### Calculated elastic constant C13, mean nearest-neighbour distance and bulk modulus for a set of crystals of three elements

The following table presents the elastic constant C13, mean nearest-neighbour distance and bulk modulus of 12 crystals of three elements, as calculated with PET-OMAD-S using UPET.

| crystal | structure | C13 (GPa) | mean nearest-neighbour distance (Å) | bulk modulus (GPa) |
|---|---|---|---|---|
| AlIn3As4 | P-4m2 | 44.3 | 2.574 | 54.94 |
| CdHgS2 | P6_3mc | 42.8 | 2.530 | 59.55 |
| Ta2NbRu3 | P4/mmm | 209.4 | 2.684 | 225.33 |
| Ge4SnC | I-4m2 | 60.3 | 2.307 | 78.66 |
| HfV4Si3 | I4/mcm | 86.2 | 2.452 | 171.06 |
| TaW2Mo | P4/mmm | 188.8 | 2.750 | 257.92 |
| Zr2TiN3 | I4/mmm | 107.4 | 2.172 | 238.03 |
| CuAgRu | I4mm | 147.9 | 2.609 | 179.89 |
| CaMg2Sb2 | P-3m1 | 21.2 | 2.914 | 39.82 |
| Li7NbO6 | R3 | 61.8 | 1.919 | 94.84 |
| NiCu2Hg | P4/mmm | 123.7 | 2.624 | 148.53 |
| Mg2SeS | P-4m2 | 44.9 | 2.486 | 49.81 |

The highest bulk modulus in the table belongs to TaW2Mo, with 257.92 GPa. The lowest bulk modulus is that of CaMg2Sb2, with 39.82 GPa. The bulk modulus and the elastic constant C13 vary largely in the same direction: a higher bulk modulus usually coincides with a higher elastic constant C13. One deviation concerns CdHgS2 and Mg2SeS. The bulk modulus is higher for CdHgS2, at 59.55 GPa against 49.81 GPa, but the elastic constant C13 of CdHgS2, 42.8 GPa, is lower than that of Mg2SeS, 44.9 GPa.